Using VASP 6.6.1 at the PBE level, we have calculated the mean nearest-neighbour distance and density of 11 crystals of space group Immm that contain sulfur. The results are collected in the table below.

```
crystal    mean nearest-neighbour distance (Å)  density (g/cm³)
Li2PdS2                                  2.381            3.315
ZrSiGe2S8                                2.361            3.517
ZrTiGe2S8                                2.392            3.587
Sc3S2N                                   2.397            3.756
Ge2SnS3                                  2.726            4.588
Sn5SeS4                                  2.922            5.207
NbPS                                     2.477            5.290
La2YS3                                   2.840            5.350
Sn3SeS2                                  2.921            5.363
La3Se2S                                  2.976            6.129
SnBi2S3                                  2.923            6.918
```

The highest density in the table belongs to SnBi2S3 (6.918 g/cm³), and the lowest to Li2PdS2 (3.315 g/cm³). In broad terms, the density tends to be higher where the mean nearest-neighbour distance is larger.

Comparing Sn5SeS4 with La2YS3 illustrates a departure from the trend. With a mean nearest-neighbour distance of 2.922 Å against 2.840 Å, Sn5SeS4 might be expected to follow the pattern, yet its density of 5.207 g/cm³ is lower than the 5.350 g/cm³ found for La2YS3. Comparing Sn3SeS2 with SnBi2S3, the mean nearest-neighbour distance is almost unchanged (2.921 Å and 2.923 Å), yet the density separates them clearly, with 5.363 g/cm³ and 6.918 g/cm³. A mean density of 3.897 g/cm³ is obtained for the 3 crystals that contain germanium, as opposed to 5.166 g/cm³ for the rest of the set.